The table lists the formation energy and minimum direct gap of 12 crystals of three elements, calculated with r2SCAN in VASP. The column for mean atomic mass is derived from the formula, not from the calculations.

```
crystal          formation energy (eV/atom)  minimum direct gap (eV)  mean atomic mass (u)
Si3SnC4 (Amm2)                       0.0284                      1.6                 31.38
Ge6TeSe5 (Cm)                       -0.1434                      0.7                 79.85
Al4GaSb5 (R3m)                      -0.2500                      1.0                 78.65
Ga3As2P (Cc)                        -0.4753                      1.4                 65.00
In2HgS4 (I-4)                       -0.6041                      1.6                 79.78
CsClO4 (F-43m)                      -0.7429                      6.3                 38.73
Rb3LiO2 (Pn-3m)                     -0.9968                      1.5                 49.22
KAgI2 (P-3m1)                       -1.0634                      2.9                100.19
MgBeSe2 (P3m1)                      -1.1005                      3.3                 47.81
Ba2Cl2O (Cmmm)                      -2.8066                      3.7                 72.31
Nb6PbO16 (Amm2)                     -2.8209                      2.7                 44.37
Y3ScO6 (Cmc2_1)                     -3.8647                      4.3                 40.77
```

Across the table, the minimum direct gap spans from 0.7 eV for Ge6TeSe5 up to 6.3 eV for CsClO4. A higher formation energy generally goes with a smaller minimum direct gap, although not in every case. The tendency does not hold for CsClO4 and Nb6PbO16. Although CsClO4 has a higher formation energy, -0.7429 eV/atom compared with -2.8209 eV/atom, its minimum direct gap of 6.3 eV is larger than the 2.7 eV of Nb6PbO16. The 5 crystals that contain oxygen have a mean minimum direct gap of 3.7 eV, compared with 1.8 eV for the others.